# Films that contain nickel and their density of states near the Fermi level and work function

All entries are calculated values: the density of states near the Fermi level and work function of 7 films that contain nickel, computed with PBE+SOC using SIESTA. The calculations were performed on structures relaxed beforehand with PBE.

```json
[
  {"crystal": "HfNi(001)", "film": "10 Å, Hf at the surface", "DOS within 0.2 eV of the Fermi level (states/eV per atom)": 0.8, "work function (eV)": 3.62},
  {"crystal": "Zr2Hf3Ni5(001)", "film": "10 Å, Zr at the surface", "DOS within 0.2 eV of the Fermi level (states/eV per atom)": 0.8, "work function (eV)": 3.38},
  {"crystal": "Hf3Ti2Ni5(001)", "film": "10 Å, Ti at the surface", "DOS within 0.2 eV of the Fermi level (states/eV per atom)": 0.9, "work function (eV)": 3.47},
  {"crystal": "AlNiRu2(101)", "film": "8 Å, Al at the surface", "DOS within 0.2 eV of the Fermi level (states/eV per atom)": 1.2, "work function (eV)": 4.58},
  {"crystal": "NiCuRu2(101)", "film": "8 Å, Cu at the surface", "DOS within 0.2 eV of the Fermi level (states/eV per atom)": 1.3, "work function (eV)": 4.87},
  {"crystal": "NiAgRu2(101)", "film": "8 Å, Ag at the surface", "DOS within 0.2 eV of the Fermi level (states/eV per atom)": 1.4, "work function (eV)": 4.32},
  {"crystal": "NiRu(101)", "film": "8 Å, Ni at the surface", "DOS within 0.2 eV of the Fermi level (states/eV per atom)": 1.5, "work function (eV)": 4.86}
]
```

For the crystals that contain ruthenium, 4 in number, the density of states near the Fermi level averages 1.4 states/eV per atom. The others average 0.8 states/eV per atom. Density of states near the Fermi level and work function are positively correlated in this set: crystals whose density of states near the Fermi level is higher mostly have a larger work function. The trend does not hold for Hf3Ti2Ni5(001) and HfNi(001). Although the density of states near the Fermi level of Hf3Ti2Ni5(001), 0.9 states/eV per atom, is higher than that of HfNi(001), 0.8 states/eV per atom, the work function of Hf3Ti2Ni5(001) (3.47 eV) is smaller than that of HfNi(001) (3.62 eV).